Computed Poisson's ratio and band gap of selected crystals that contain chlorine

Below are the Poisson's ratio and band gap of 6 crystals that contain chlorine. They were calculated, not measured. The method was PBEsol, and the program was ABINIT 10.8.3. The column of mean atomic mass was not calculated. It is derived from each formula.

```
crystal                     Poisson's ratio  mean atomic mass (u)  band gap (eV)
LiCl (rock salt)                       0.22                  21.2           6.34
BaLiCl3 (cubic perovskite)             0.25                  50.1           4.12
Li4I3Cl (Pm-3m)                        0.23                  55.5           4.10
Cs2YAgCl6 (Fm-3m)                      0.38                  67.5           3.69
K3I2Cl (P-3m1)                         0.28                  67.8           3.78
Cs2BrCl (R-3m)                         0.30                  95.3           4.52
```

- No crystal in the table exceeds the Poisson's ratio of Cs2YAgCl6, which is 0.38. None falls below that of LiCl, which is 0.22.
- In most pairs of crystals, the one with the higher Poisson's ratio also has the higher mean atomic mass.
- An exception appears with BaLiCl3 and Li4I3Cl. With 0.25, BaLiCl3 has the higher Poisson's ratio, while Li4I3Cl has 0.23. The mean atomic mass of BaLiCl3, 50.1 u, is lower than the 55.5 u of Li4I3Cl.
- Taken together, the 3 crystals that contain lithium average 0.23 in Poisson's ratio. The remaining crystals average 0.32.